## Calculated mean nearest-neighbour distance, ionisation energy and band gap of sheets that contain sulfur

This table holds the mean nearest-neighbour distance, ionisation energy and band gap for 13 sheets that contain sulfur. None of it is measured: the numbers were computed with PBEsol, using Quantum ESPRESSO.

| crystal | mean nearest-neighbour distance (Å) | ionisation energy (eV) | band gap (eV) |
|---|---|---|---|
| GaSBr | 2.443 | 6.29 | 1.44 |
| ZnS | 2.215 | 6.05 | 2.64 |
| Nb2MoS6 | 2.425 | 5.98 | 0.00 |
| Pt2SnSe4S2 | 2.454 | 5.96 | 1.69 |
| Sc2Ge2S5 | 2.571 | 5.94 | 0.85 |
| ZrS3 | 2.336 | 5.93 | 0.99 |
| HfS3 | 2.331 | 5.88 | 0.97 |
| NbReS4 | 2.389 | 5.82 | 1.41 |
| TaRhS4 | 2.370 | 5.81 | 0.36 |
| VReS4 | 2.330 | 5.71 | 1.33 |
| Cu2WS4 | 2.250 | 5.70 | 1.62 |
| Hf2Se3S | 2.590 | 5.60 | 0.47 |
| Pt2SnTe4S2 | 2.542 | 5.33 | 1.07 |

The ionisation energy ranges from 5.33 eV for Pt2SnTe4S2 up to 6.29 eV for GaSBr. In this table, the band gap and the ionisation energy show no clear relation to each other.